## Calculated density and product of resistivity and mean free path for crystals of two elements

Calculations with PBEsol in Quantum ESPRESSO 7.5 supplied the density and product of resistivity and mean free path for the 8 crystals of two elements listed here.

| crystal | density (g/cm³) | resistivity × mean free path (×10⁻¹⁶ Ω m²) |
|---|---|---|
| PdIr (P4/mmm) | 17.4 | 4.81 |
| CoIr (WC type) | 16.7 | 5.35 |
| AlCu3 (Pmmm) | 7.5 | 7.41 |
| Nb2W3 (I4/mmm) | 15.0 | 7.99 |
| Ni2Si (I4/mmm) | 6.7 | 8.79 |
| Ti2Ag (I4/mmm) | 6.8 | 12.69 |
| RuSi (CsCl type) | 8.7 | 17.73 |
| ScAs (rock salt) | 5.0 | 36.97 |

The highest density in the table belongs to PdIr (17.4 g/cm³), the lowest to ScAs (5.0 g/cm³). As a rule, though not without exceptions, the density falls as the product of resistivity and mean free path rises. The trend fails for RuSi against Ni2Si: RuSi leads in product of resistivity and mean free path (17.73 ×10⁻¹⁶ Ω m² against 8.79 ×10⁻¹⁶ Ω m²), but its density is higher (8.7 g/cm³ against 6.7 g/cm³).